**Crystals of space group Cmcm and their density of states near the Fermi level, density, lattice parameter b and volume per atom**

Listed here are 6 crystals of space group Cmcm together with their density of states near the Fermi level, density, lattice parameter b and volume per atom. The calculations used LDA as implemented in ABINIT.

```
crystal  DOS within 0.2 eV of the Fermi level (states/eV per atom)  density (g/cm³)  b (Å)  volume per atom (Å³)
TiSi2                                                        0.258              4.2  13.26                  13.6
BaSn                                                         0.434              5.8  12.39                  36.9
CaSn                                                         0.534              4.7  11.28                  28.1
SrSi                                                         0.387              3.7  11.14                  25.9
CaSi                                                         0.458              2.5  10.52                  22.2
ScSi                                                         0.515              3.5   9.73                  17.1
```

Of all entries, TiSi2 has the largest lattice parameter b (13.26 Å) and ScSi the smallest (9.73 Å). Crystals with a larger lattice parameter b mostly have a higher density as well. The trend does not hold for TiSi2 and BaSn. Although the lattice parameter b of TiSi2 is larger (13.26 Å versus 12.39 Å), its density is lower (4.2 g/cm³ versus 5.8 g/cm³).

LDA tends to underestimate volumes slightly, and the densities it gives are therefore slightly too high.